**Calculated defect formation energy and maximum shift of a host atom of point defects in crystals that contain iodine**

The defect formation energy and maximum shift of a host atom reported here for 7 point defects in crystals that contain iodine are calculated values. I obtained them with MACE-MPA-0, as implemented in MACE, and list them in the table.

```
crystal  crystal structure                                      defect  defect formation energy (eV)  max. shift of a host atom (Å)
CsI              rock salt                 I vacancy, cell of 31 atoms                         −0.33                          0.106
LiIO3                 P6_3                Li vacancy, cell of 29 atoms                          4.21                          0.254
Mg2AsI                 R3m  Mg vacancy (4-fold site), cell of 27 atoms                          0.73                          0.299
NaAlI4                Pnma                Na vacancy, cell of 23 atoms                          2.72                          0.381
Ca3PI3               Pm-3m                 P vacancy, cell of 27 atoms                          2.44                          0.400
KTlI2               P4/mmm           Cu interstitial, cell of 33 atoms                          0.90                          0.453
RbI              rock salt           Cu interstitial, cell of 33 atoms                          2.00                          0.527
```

At 0.527 Å, the maximum shift of a host atom of the Cu interstitial in RbI is the largest in the table. The smallest maximum shift of a host atom, 0.106 Å, belongs to the I vacancy in CsI. Knowing the defect formation energy of a crystal here gives no clear indication of its maximum shift of a host atom. Each defect is treated as neutral, and atoms exchanged in forming it are referred to the pure elements.